### Crystals that contain indium and their calculated elastic constant C13 and volume per atom

The following table covers 9 crystals that contain indium. Their elastic constant C13 and volume per atom are not measured values but results of PET-OMat-S calculations that I carried out with UPET.

| crystal | C13 (GPa) | volume per atom (Å³) |
|---|---|---|
| InNi9Sn2 (P-6m2) | 127.6 | 14.1 |
| TiZnIn2N4 (P-6m2) | 72.8 | 13.6 |
| Zr3Hf2In (P-6m2) | 56.5 | 23.1 |
| Al2InAs2P (I-4m2) | 48.5 | 24.4 |
| Ga2InSb2N (P3m1) | 31.5 | 25.5 |
| In5As2P3 (R3m) | 27.6 | 27.7 |
| Ga2InAs3 (P6_3mc) | 23.6 | 25.8 |
| AgInTe2 (R3m) | 20.5 | 35.3 |
| Ga4In4Bi3SbAs4 (R3m) | 18.3 | 31.1 |

Crystals with a larger volume per atom mostly have a lower elastic constant C13. InNi9Sn2 does not fit this tendency: its volume per atom is larger than that of TiZnIn2N4 (14.1 Å³ against 13.6 Å³), yet its elastic constant C13 is higher (127.6 GPa against 72.8 GPa).